Crystals of space group P6_3mc: formation energy and minimum direct gap

We report the formation energy and minimum direct gap of 12 crystals of space group P6_3mc. The values were obtained from r2SCAN calculations in VASP. The calculations do not provide the mean atomic mass. It is obtained from the formula of each crystal.

<table>
<tr><th>crystal</th><th>mean atomic mass (u)</th><th>formation energy (eV/atom)</th><th>minimum direct gap (eV)</th></tr>
<tr><td>Ba3GaPO7</td><td>52.1</td><td>-2.84</td><td>3.682</td></tr>
<tr><td>Mg2ZnO3</td><td>27.0</td><td>-2.51</td><td>2.634</td></tr>
<tr><td>TiGeO4</td><td>30.7</td><td>-2.49</td><td>4.833</td></tr>
<tr><td>RbCdCl3</td><td>60.8</td><td>-1.72</td><td>4.207</td></tr>
<tr><td>RbCdBr3</td><td>87.5</td><td>-1.55</td><td>3.426</td></tr>
<tr><td>RbCdI3</td><td>115.7</td><td>-1.24</td><td>2.362</td></tr>
<tr><td>CsTaSe3</td><td>110.2</td><td>-1.18</td><td>0.291</td></tr>
<tr><td>HfC</td><td>95.3</td><td>-0.63</td><td>1.158</td></tr>
<tr><td>CdPbSe2</td><td>119.4</td><td>-0.63</td><td>1.634</td></tr>
<tr><td>NaCdP</td><td>55.5</td><td>-0.37</td><td>0.533</td></tr>
<tr><td>NaSnN</td><td>51.9</td><td>-0.21</td><td>1.758</td></tr>
<tr><td>CuSeCN</td><td>42.1</td><td>0.21</td><td>2.174</td></tr>
</table>

On the whole, the formation energy and the minimum direct gap move in opposite directions, with a higher formation energy mostly matching a smaller minimum direct gap. CuSeCN and CsTaSe3 run against this tendency. CuSeCN has the higher formation energy of the two (0.21 eV/atom against -1.18 eV/atom), yet its minimum direct gap is larger (2.174 eV against 0.291 eV). Mg2ZnO3 and TiGeO4 match closely in formation energy (-2.51 eV/atom, -2.49 eV/atom) but not in minimum direct gap (2.634 eV, 4.833 eV).